Crystals of space group Cmmm: shear modulus and Poisson's ratio

Listed here are 10 crystals of space group Cmmm together with their shear modulus and Poisson's ratio, each calculated with PET-OMat-S in UPET.

| crystal | shear modulus (GPa) | Poisson's ratio |
|---|---|---|
| Ge3SnS4 | 33 | 0.2870 |
| TaNb3O8 | 96 | 0.3203 |
| SrCo2O3 | 58 | 0.1912 |
| YNi2Pt3 | 66 | 0.3245 |
| NbW | 62 | 0.3772 |
| TaV4RuO12 | 97 | 0.2932 |
| WMoSi4 | 159 | 0.1954 |
| SnPb3Te4 | 19 | 0.2877 |
| Mg3PbSe2S2 | 33 | 0.2694 |
| Hf3MoN4 | 117 | 0.3121 |

Comparing the shear modulus with the Poisson's ratio across the table reveals no clear pattern.